Here we collect the change in volume per atom and maximum gap near the Fermi level of 10 nitrogen-doped crystals that contain carbon. The values come from calculations with GFN1-xTB, run in tblite 0.8.0.

| crystal | crystal structure | defect | change in volume (%) | max. gap near the Fermi level (eV) |
|---|---|---|---|---|
| Si7SnC8 | Cm | N-doped, cell of 32 atoms | -0.47 | 1.907 |
| Si4GeC5 | Cm | N-doped, cell of 30 atoms | -0.63 | 2.052 |
| Si5SnC6 | R3 | N-doped, cell of 24 atoms | -0.19 | 2.436 |
| HfSi5C6 | Pm | N-doped, cell of 24 atoms | -0.55 | 1.117 |
| C | I4_1/amd | N-doped, −1% biaxial strain in the (001) plane, cell of 32 atoms | 0.60 | 5.572 |
| SiC5 | P3m1 | N-doped, +0.75% biaxial strain in the (0001) plane, cell of 54 atoms | -0.09 | 1.123 |
| SiC | I-4m2 | N-doped, +1% biaxial strain in the (001) plane, cell of 54 atoms | -0.14 | 1.820 |
| GeC | P3m1 | N-doped, cell of 40 atoms | 1.17 | 1.851 |
| SiGe5C6 | P31m | N-doped, cell of 36 atoms | 1.04 | 2.002 |
| Si4SnC5 | I-4m2 | N-doped, cell of 50 atoms | -0.44 | 1.864 |

In this table, the change in volume per atom of N-doped GeC is the largest, at 1.17 %. That of N-doped Si4GeC5 is the smallest, at -0.63 %. There is no clear trend between the change in volume per atom and the maximum gap near the Fermi level among these crystals. Among these crystals, 3 contain germanium. Their mean change in volume per atom is 0.53 %. For the rest it is -0.18 %.